For this exercise we computed the minimum direct gaps of 12 crystals of space group Imma with PBE0@PBE, using GPAW, and collected the results in the following table. The crystal structures used here had been relaxed beforehand with PBEsol. The column with the mean atomic mass is derived from the formula and does not come from the calculations.

| crystal | minimum direct gap (eV) | mean atomic mass (u) |
|---|---|---|
| LaAlO3 | 6.36 | 42.8 |
| MgGa2O4 | 5.16 | 32.5 |
| MgAlGaO4 | 6.44 | 26.4 |
| Ge2SiN4 | 4.34 | 32.8 |
| PtSnS4 | 2.53 | 73.7 |
| NaAlH2CO5 | 8.13 | 14.4 |
| Si2Ge | 2.18 | 42.9 |
| Si2GeN4 | 3.86 | 26.4 |
| YAlSe3 | 2.08 | 70.6 |
| LaYHf2O7 | 6.24 | 63.3 |
| Hf2SiN4 | 3.28 | 63.0 |
| YAlO3 | 7.03 | 32.8 |

If you plot the minimum direct gap against the mean atomic mass, most points follow a falling trend, so a higher mean atomic mass usually means a smaller minimum direct gap. Contrary to this tendency, LaAlO3 has a higher mean atomic mass than Si2GeN4 (42.8 u against 26.4 u), while its minimum direct gap is larger (6.36 eV against 3.86 eV). A further exception is LaYHf2O7. Its mean atomic mass of 63.3 u is higher than that of Ge2SiN4, which has 32.8 u, but its minimum direct gap is larger, at 6.24 eV compared with 4.34 eV.